**Results for crystals of space group I-4 that contain oxygen: bulk modulus, shear modulus and lattice parameter a**

For 9 crystals of space group I-4 that contain oxygen, the bulk modulus, shear modulus and lattice parameter a were calculated with rigid-ion Morse in LAMMPS. The results are given in the following table.

| crystal | bulk modulus (GPa) | shear modulus (GPa) | a (Å) |
|---|---|---|---|
| Mg4ZrGeO8 | 55.33 | 12 | 7.1357 |
| Mg4SiSnO8 | 98.73 | 26 | 7.0808 |
| TiSiO4 | 108.57 | 34 | 5.5382 |
| Mg4SiGeO8 | 112.92 | 33 | 6.9998 |
| Zn4SiGeO8 | 137.01 | 41 | 6.9390 |
| MgZn4O5 | 144.97 | 36 | 7.1879 |
| ZrTi2SnO8 | 173.20 | 60 | 4.9855 |
| ZrSiGeSnO8 | 217.31 | 88 | 4.8339 |
| Zr2TiSiO8 | 247.28 | 104 | 4.9075 |

The data indicate that shear modulus and lattice parameter a tend to move in opposite directions. A higher shear modulus is mostly accompanied by a smaller lattice parameter a. One exception is MgZn4O5, compared with Mg4SiSnO8. Although the shear modulus of MgZn4O5 is higher (36 GPa against 26 GPa), its lattice parameter a (7.1879 Å) is larger than that of Mg4SiSnO8 (7.0808 Å). The largest lattice parameter a in the table belongs to MgZn4O5 (7.1879 Å). The smallest belongs to ZrSiGeSnO8 (4.8339 Å). A mean lattice parameter a of 7.1010 Å is obtained for the 4 crystals that contain magnesium, against 5.4408 Å for all others.